Calculations with PET-OMAD-S in UPET were carried out for 6 crystals of space group P-4m2, and the resulting Poisson's ratio and linear thermal expansion coefficient at 300 K are collected in the table. The mean atomic mass in the table is not a result of the calculations but follows directly from the formula.

```
crystal     mean atomic mass (u)  Poisson's ratio  linear thermal expansion at 300 K (×10⁻⁶/K)
Nb2FeRuSb2                  97.7             0.32                                          7.9
GaIn3As4                    89.2             0.29                                          7.5
Li2ZnCdAs2                  56.9             0.23                                         18.9
Li2MgZnAs2                  42.2             0.21                                         18.1
Al3InP4                     40.0             0.29                                          3.2
NbSiC2                      36.3             0.36                                          2.4
```

Where a crystal has a larger linear thermal expansion coefficient at 300 K than another, its Poisson's ratio is in most cases lower. Exceptions exist, such as Nb2FeRuSb2 compared with Al3InP4. The linear thermal expansion coefficient at 300 K of Nb2FeRuSb2 (7.9 ×10⁻⁶/K) is larger than that of Al3InP4 (3.2 ×10⁻⁶/K), but its Poisson's ratio (0.32) is higher than 0.29. Of all entries, NbSiC2 has the highest Poisson's ratio, at 0.36, while Li2MgZnAs2 has the lowest Poisson's ratio, at 0.21. Averaged over the 3 crystals that contain arsenic, the Poisson's ratio comes to 0.24, while the other crystals give a mean of 0.32.